# Values of density, bulk modulus, Young's modulus and volume per atom for crystals of 5 elements

We calculated density, bulk modulus, Young's modulus and volume per atom for 8 crystals of 5 elements. The method was PET-MAD-S 1.6+D3(BJ) and the program was UPET. The results are collected in the table below.

```
crystal              density (g/cm³)  bulk modulus (GPa)  Young's modulus (GPa)  volume per atom (Å³)
HgH4C3NCl2 (P-1)                3.56               12.82                     13                 13.80
HgH4C3Br2N (P-1)                4.12               12.03                     14                 15.19
Bi3SbTe3Se2S (Cm)               7.09               31.75                     34                 30.93
MgAg2GeTeS3 (Cc)                4.70               47.65                     43                 23.70
Bi2Sb2TeSe3S2 (Pm)              6.46               34.35                     47                 28.03
Al2In2SbAsP2 (Pmm2)             4.45               64.31                     81                 25.30
Ti2PdPtSiGe (P-4m2)             8.21              158.83                    170                 16.79
YSc4Al4GaN10 (C2)               4.81              215.91                    375                 10.13
```

For most crystals here, the bulk modulus and the Young's modulus change in the same direction. A higher bulk modulus usually comes with a higher Young's modulus. The tendency does not hold everywhere. Take HgH4C3NCl2 and HgH4C3Br2N. The bulk modulus of HgH4C3NCl2 is 12.82 GPa and that of HgH4C3Br2N is 12.03 GPa, so HgH4C3NCl2 has the higher bulk modulus. Even so, the Young's modulus of HgH4C3NCl2 is lower than that of HgH4C3Br2N, 13 GPa compared with 14 GPa.

These results come from calculations alone. They do not show that all of the crystals can be made, and some have only ever existed on paper.